**Point defects in crystals that contain tungsten: distance to the site's neighbours and change in volume per atom**

For 6 point defects in crystals that contain tungsten, we calculated the distance to the site's neighbours and change in volume per atom with r2SCAN in GPAW, and the results are collected in the table below.

| crystal | crystal structure | defect | mean distance to neighbours (Å) | change in volume (%) |
|---|---|---|---|---|
| WO3 | P-42_1m | 8.33% N | 1.91 | 0.9 |
| HfWO5 | Pm | 20% N, +2% biaxial strain in the (100) plane | 1.99 | 1.2 |
| W3MoSi8 | P2/m | 12.5% As | 2.66 | 2.1 |
| VWC2 | Pmm2 | 25% B | 2.18 | 2.5 |
| TaWMo2Si8 | Pmmm | 12.5% In | 2.78 | 5.7 |
| WMoC | P2_12_12 | 25% P | 2.33 | 7.9 |

WMoC with 25% P shows the largest change in volume per atom in the set, 7.9 %, and WO3 with 8.33% N the smallest, 0.9 %. Across the table, distance to the site's neighbours and change in volume per atom broadly rise together.

Exceptions do occur. W3MoSi8 with 12.5% As has a larger distance to the site's neighbours than VWC2 with 25% B (2.66 Å against 2.18 Å), yet its change in volume per atom is smaller (2.1 % against 2.5 %). For the 3 entries that contain molybdenum, the mean change in volume per atom is 5.2 %, against 1.5 % for the others.